# Calculated volume per atom and density of crystals of three elements

In this example we computed the volume per atom and density of 15 crystals of three elements. Every calculation used MACE-MPA-0 and was run in MACE 0.3.16.

```
crystal,structure,volume per atom (Å³),density (g/cm³)
CdSnP2,I-42d,26.27,4.632
TaSi5C6,P3m1,11.20,4.863
NbNO,C2/m,14.16,4.805
CuAgSn2,Pmm2,21.78,7.793
NbSiO4,Cmmm,10.10,5.070
TaNbP2,C2/m,16.28,8.562
FeSiGe,Fmmm,13.40,6.465
NiPdSi2,Pmm2,12.88,7.135
Al5BSb6,P3m1,28.03,4.326
MnCoPt6,R-3m,15.36,17.360
ZnAl2O4,spinel,9.77,4.452
ZrGeTe,P4/nmm,21.61,7.466
Ni2CuIr,Pmmm,12.19,12.707
Si5GeC6,P3m1,10.83,3.644
Y3AlO6,R-3,13.33,4.854
```

The density was highest for MnCoPt6 at 17.360 g/cm³ and lowest for Si5GeC6 at 3.644 g/cm³. Sorting the crystals by volume per atom did not put the density in any clear order. To get the density, we divided the mean atomic mass in u by the volume per atom in Å³ and multiplied the result by 1.6605, which gave the density in g/cm³.